This table gives calculated values of the formation energy, shear modulus, volume per atom and density for 10 crystals that contain gallium. All calculations were carried out with HSE06 in VASP 6.6.1.

```
crystal            formation energy (eV/atom)  shear modulus (GPa)  volume per atom (Å³)  density (g/cm³)
Ga2SiSe (I-42d)                        -0.307                   38                23.146             4.42
Ga4Si2SeS (I-4)                        -0.310                   39                22.461             4.12
GaInP2 (P3m1)                          -0.371                   44                22.920             4.46
AgGaS2 (P3m1)                          -0.461                   19                18.939             5.30
GaAgSe2 (I-42d)                        -0.585                   20                25.078             5.55
Al2GaAg3S6 (P31m)                      -0.697                   31                18.529             4.78
Ga2CuAgO4 (P-6m2)                      -1.390                   54                11.559             6.73
GaBiTeO6 (P312)                        -1.404                   70                12.822             7.23
MgGa2O4 (spinel)                       -2.269                   86                10.380             5.20
Mg2Al3GaO8 (R-3m)                      -2.923                  102                 9.660             4.02
```

Of the crystals in the table, Mg2Al3GaO8 has the highest shear modulus (102 GPa) and AgGaS2 the lowest shear modulus (19 GPa). There is a general tendency for the volume per atom to fall as the shear modulus rises: a higher shear modulus mostly goes with a smaller volume per atom.

Ga2SiSe and AgGaS2 go against this tendency. The shear modulus is higher for Ga2SiSe (38 GPa) than for AgGaS2 (19 GPa), whereas the volume per atom of Ga2SiSe, 23.146 Å³, is larger than that of AgGaS2, 18.939 Å³. Averaged over the 4 crystals that contain oxygen, the shear modulus is 78 GPa. The remaining crystals average 32 GPa.